Below are calculated values of the maximum zone-centre phonon frequency without LO shift and Young's modulus for 7 crystals of space group P31m. The method is SevenNet-0, and the program is SevenNet.

```
crystal     max. phonon at Γ, no LO shift (cm⁻¹)  Young's modulus (GPa)
Hg6Te3SeS2                                 225.8                  16.96
Cd6Te3SeS2                                 230.6                  26.88
GaIn5As2N4                                 439.2                  64.52
Ga6AsN5                                    477.4                 119.69
HfWN                                       534.2                 194.61
Ta4CN                                      584.1                 208.67
Al5GaAs2N4                                 605.7                  95.00
```

Crystals with a higher maximum zone-centre phonon frequency without LO shift mostly have a higher Young's modulus as well. There are exceptions. Al5GaAs2N4 and HfWN go against this tendency. The maximum zone-centre phonon frequency without LO shift of Al5GaAs2N4 is higher, 605.7 cm⁻¹ against 534.2 cm⁻¹. Yet its Young's modulus is lower, 95.00 GPa against 194.61 GPa. The maximum zone-centre phonon frequency without LO shift is highest for Al5GaAs2N4, with 605.7 cm⁻¹. It is lowest for Hg6Te3SeS2, with 225.8 cm⁻¹. These calculations do not show whether all of these crystals can be made. Some exist only on paper.